**Calculated mean nearest-neighbour distance, minimum optical phonon frequency and maximum zone-centre phonon frequency without LO shift of crystals that contain zirconium**

This table shows the mean nearest-neighbour distance, minimum optical phonon frequency and maximum zone-centre phonon frequency without LO shift of 12 crystals that contain zirconium. None of the values is measured: all were calculated in SevenNet 0.13.0 with SevenNet-l3i5.

| crystal | mean nearest-neighbour distance (Å) | min. optical phonon at Γ (cm⁻¹) | max. phonon at Γ, no LO shift (cm⁻¹) |
|---|---|---|---|
| ZrTiSn2O6 (P4mm) | 2.015 | -91.2 | 780.4 |
| SrZrAl2O6 (I-42m) | 1.997 | -198.8 | 720.0 |
| BaZr2PbO6 (Cm) | 2.185 | -36.3 | 680.4 |
| La2ZrPbO6 (I-42m) | 2.264 | -269.5 | 636.7 |
| ZrHfTi2N4 (Pmmm) | 2.194 | 125.4 | 572.9 |
| SrZrTi2O6 (R32) | 2.045 | -197.3 | 546.5 |
| ZrNbC (R3m) | 2.235 | 151.5 | 517.0 |
| ZrVW2Si4 (Pm) | 2.510 | 83.4 | 448.3 |
| Zr2HfTiSe8 (Amm2) | 2.583 | 27.9 | 296.1 |
| BaZrAg2Te4 (Cmm2) | 2.843 | -38.6 | 231.2 |
| ZrS2 (fluorite) | 2.729 | 186.7 | 227.1 |
| ZrSnTe3 (R3m) | 2.817 | -29.5 | 178.9 |

Crystals with a larger mean nearest-neighbour distance tend to have a lower maximum zone-centre phonon frequency without LO shift. La2ZrPbO6 and SrZrTi2O6 are one example that goes against this tendency. La2ZrPbO6 has the larger mean nearest-neighbour distance (2.264 Å against 2.045 Å), but its maximum zone-centre phonon frequency without LO shift is higher: 636.7 cm⁻¹ against 546.5 cm⁻¹.

A negative entry in this phonon table should be read as an imaginary frequency. Where such a frequency appears, the structure is not stable in the form shown.